### Point defects in crystals that contain oxygen: maximum gap near the Fermi level and maximum atomic spin moment

This brief covers 10 point defects in crystals that contain oxygen. Their maximum gap near the Fermi level and maximum atomic spin moment were calculated with BEEF-vdW, run in VASP.

| crystal | crystal structure | defect | max. gap near the Fermi level (eV) | max. spin moment of an atom (μB) |
|---|---|---|---|---|
| Y2Si2O7 | C2/m | Sr-doped, cell of 33 atoms | 5.0 | 0.16 |
| LiNbO3 | R3c | As-doped, cell of 40 atoms | 2.3 | 0.45 |
| TiO2 | I4_1/amd | Y-doped, cell of 54 atoms | 2.0 | 0.16 |
| ZnSiO3 | R-3 | In-doped, cell of 40 atoms | 2.9 | 0.09 |
| MgO | rock salt | Se-doped, cell of 54 atoms | 1.9 | 0.86 |
| GaInO3 | P6_3/mmc | Ni-doped, cell of 40 atoms | 0.3 | 0.75 |
| WO3 | P4/ncc | Lu-doped, cell of 32 atoms | 0.3 | 0.85 |
| SiO2 | P3_221 | Cd-doped, cell of 54 atoms | 4.8 | 0.33 |
| HfO2 | Pca2_1 | 6.25% Y | 4.4 | 0.07 |
| LiTaO3 | R3c | 12.5% Ga | 3.2 | 0.47 |

On the whole, the maximum gap near the Fermi level falls as the maximum atomic spin moment rises. For Cd-doped SiO2 and In-doped ZnSiO3 the order is different: Cd-doped SiO2 has the larger maximum atomic spin moment (0.33 μB versus 0.09 μB), while its maximum gap near the Fermi level (4.8 eV) is larger than that of In-doped ZnSiO3 (2.9 eV). The 3 crystals that contain silicon have a mean maximum gap near the Fermi level of 4.2 eV, against 2.1 eV for the others.